### Computed maximum instantaneous d-shell moment and Sommerfeld coefficient across crystals that contain selenium

For 9 crystals that contain selenium, the maximum instantaneous d-shell moment and Sommerfeld coefficient were calculated in w2dynamics 1.1.5 on the bands of Quantum ESPRESSO 7.5 at the PBEsol+DMFT level and are listed below. All geometries come from an earlier relaxation with r2SCAN+rVV10. The calculations assume a paramagnet at 600 K. The column for mean atomic mass follows from each formula and is not an output of the calculations.

| crystal | structure | max. instantaneous moment of a d shell (μB) | Sommerfeld coefficient γ (mJ/(K²·mol of atoms)) | mean atomic mass (u) |
|---|---|---|---|---|
| VMnSn2Se8 | P-1 | 3.49 | 5.5 | 81 |
| VSe2 | P6_3/mmc | 1.87 | 5.1 | 70 |
| ZrVSe4 | P2/m | 2.03 | 4.6 | 76 |
| VSnSe4 | C2/m | 2.02 | 3.2 | 81 |
| NiSe2 | Pa-3 | 1.08 | 2.4 | 72 |
| NiSe2 | Pbca | 1.08 | 2.4 | 72 |
| NiSe2 | P6_3/mmc | 1.06 | 1.6 | 72 |
| NiSe2 | CdI2 type | 1.08 | 1.1 | 72 |
| RuSe4 | C2/m | 1.37 | 0.6 | 83 |

As a general tendency, a larger Sommerfeld coefficient goes with a larger maximum instantaneous d-shell moment in this table. Compare NiSe2 (Pa-3) with RuSe4. The Sommerfeld coefficient of NiSe2 (Pa-3) is larger (2.4 mJ/(K²·mol of atoms) against 0.6 mJ/(K²·mol of atoms)), yet its maximum instantaneous d-shell moment (1.08 μB) is smaller than that of RuSe4 (1.37 μB).